Results for crystals with the zinc-blende structure: volume per atom and density

Below are 6 crystals with the zinc-blende structure. Their volume per atom and density come from calculations with HSE06, run in the unnamed code. Keep in mind that the mean atomic mass is fixed by the formula. It is not an outcome of the calculations.

```
crystal,volume per atom (Å³),density (g/cm³),mean atomic mass (u)
BN,5.81,3.55,12
BP,11.58,3.00,21
NiO,10.98,5.65,37
BAs,13.58,5.24,43
GaF,22.92,3.21,44
GaP,20.41,4.10,50
```

The volume per atom and the mean atomic mass tend to move together. A crystal with a larger volume per atom usually has a higher mean atomic mass as well. Not every pair fits. Compare BP (volume per atom 11.58 Å³, mean atomic mass 21 u) with NiO (volume per atom 10.98 Å³, mean atomic mass 37 u). The volume per atom is larger for BP, and yet the mean atomic mass is lower. Of all the crystals here, GaF has the largest volume per atom, with 22.92 Å³. The smallest volume per atom is found for BN, with 5.81 Å³.